**Surface energy and mean nearest-neighbour distance of films with (11-20) faces**

Shown below are 6 films with (11-20) faces with their surface energy and mean nearest-neighbour distance. All values were calculated with PET-MAD-S 1.6 using UPET 0.3.1.

| crystal | crystal structure | film | surface energy (J/m²) | mean nearest-neighbour distance (Å) |
|---|---|---|---|---|
| In2Bi(11-20) | P-6m2 | 5.4 Å | 0.26 | 3.21 |
| AlGa4Sb5(11-20) | R3m | 6.5 Å | 0.61 | 2.64 |
| AlIn4As5(11-20) | R3m | 4.2 Å | 0.51 | 2.54 |
| AlCu(11-20) | WC type | 8.4 Å | 1.34 | 2.48 |
| CoSi2(11-20) | CdI2 type | 7.0 Å | 1.45 | 2.25 |
| ZrB2(11-20) | P6/mmm | 6.3 Å | 3.35 | 1.99 |

- The surface energy ranges from 0.26 J/m² for In2Bi(11-20) to 3.35 J/m² for ZrB2(11-20).
- Crystals with a higher surface energy tend to have a smaller mean nearest-neighbour distance.
- The trend does not hold everywhere. Compared with AlIn4As5(11-20), AlGa4Sb5(11-20) has a higher surface energy (0.61 J/m² against 0.51 J/m²), but its mean nearest-neighbour distance is larger (2.64 Å against 2.54 Å).